Table of maximum gap near the Fermi level and maximum atomic spin moment for point defects in crystals that contain magnesium

Listed here are the maximum gap near the Fermi level and maximum atomic spin moment of 8 point defects in crystals that contain magnesium, each value calculated with PBE in Quantum ESPRESSO.

```json
[
  {"crystal": "Mg2SiGeO6", "crystal structure": "R3", "defect": "Ga-doped, cell of 40 atoms", "max. gap near the Fermi level (eV)": 4.272, "max. spin moment of an atom (μB)": 0.1},
  {"crystal": "MgZnF4", "crystal structure": "P-42_1m", "defect": "Sb-doped, cell of 24 atoms", "max. gap near the Fermi level (eV)": 3.281, "max. spin moment of an atom (μB)": 0.2},
  {"crystal": "MgO", "crystal structure": "rock salt", "defect": "As-doped, cell of 54 atoms", "max. gap near the Fermi level (eV)": 2.280, "max. spin moment of an atom (μB)": 0.3},
  {"crystal": "MgZnSeS", "crystal structure": "Pmm2", "defect": "Sb-doped, cell of 32 atoms", "max. gap near the Fermi level (eV)": 1.040, "max. spin moment of an atom (μB)": 0.2},
  {"crystal": "MgZnGe2O6", "crystal structure": "R3", "defect": "Au-doped, cell of 40 atoms", "max. gap near the Fermi level (eV)": 0.919, "max. spin moment of an atom (μB)": 0.4},
  {"crystal": "Mg2As2O7", "crystal structure": "C2/m", "defect": "7.14% P", "max. gap near the Fermi level (eV)": 0.765, "max. spin moment of an atom (μB)": 0.4},
  {"crystal": "MgZn2O3", "crystal structure": "Imm2", "defect": "Mn-doped, cell of 30 atoms", "max. gap near the Fermi level (eV)": 0.638, "max. spin moment of an atom (μB)": 3.9},
  {"crystal": "Li2MgMn3O8", "crystal structure": "R-3m", "defect": "Mn-on-Li antisite, cell of 28 atoms", "max. gap near the Fermi level (eV)": 0.357, "max. spin moment of an atom (μB)": 3.6}
]
```

The maximum gap near the Fermi level ranges from 0.357 eV for the Mn-on-Li antisite in Li2MgMn3O8 to 4.272 eV for Ga-doped Mg2SiGeO6. Crystals with a larger maximum atomic spin moment mostly have a smaller maximum gap near the Fermi level. I note As-doped MgO and Sb-doped MgZnSeS as one departure from the rule. The maximum atomic spin moment of As-doped MgO (0.3 μB) is larger than that of Sb-doped MgZnSeS (0.2 μB), and still its maximum gap near the Fermi level, 2.280 eV, is larger than 1.040 eV.